## Results for films with (001) faces: density of states near the Fermi level, work function, mean nearest-neighbour distance and surface energy

Listed here are density of states near the Fermi level, work function, mean nearest-neighbour distance and surface energy for 11 films with (001) faces. They were obtained from calculations with the unnamed plane-wave code at the r2SCAN level.

```
crystal           crystal structure    film  DOS within 0.2 eV of the Fermi level (states/eV per atom)  work function (eV)  mean nearest-neighbour distance (Å)  surface energy (J/m²)
RhGe(001)                     P2_13   7.3 Å                                                      0.586                4.60                               2.4716                   1.25
TiN(001)                  rock salt  18.9 Å                                                      0.395                2.77                               2.0786                   1.50
ZrSi2(001)                     Cmcm   9.2 Å                                                      0.361                4.37                               2.5271                   1.58
Ta2NbSi2Ge4(001)               C222   6.7 Å                                                      0.915                4.34                               2.6235                   1.97
TiSi2(001)                     Fddd  12.7 Å                                                      0.530                3.56                               2.5019                   2.02
Pt(001)                         fcc   3.9 Å                                                      1.807                5.82                               2.7182                   2.10
V3Cu2(001)                   I4/mmm  20.6 Å                                                      0.825                4.57                               2.5268                   2.30
Ta2C(001)                     Fd-3m   6.6 Å                                                      0.641                4.15                               2.1500                   2.45
Co3Ni2Pt(001)              I4_1/amd   5.3 Å                                                      0.874                4.52                               2.5379                   2.55
Hf3CN2(001)                    Immm  19.3 Å                                                      0.309                2.72                               2.2364                   2.71
W2MoSi6(001)                   C2/m  17.9 Å                                                      0.286                3.97                               2.5506                   2.94
```

No clear dependence of the work function on the surface energy can be read from the table. W2MoSi6(001) has the highest surface energy in this set (2.94 J/m²). The lowest value is that of RhGe(001) (1.25 J/m²).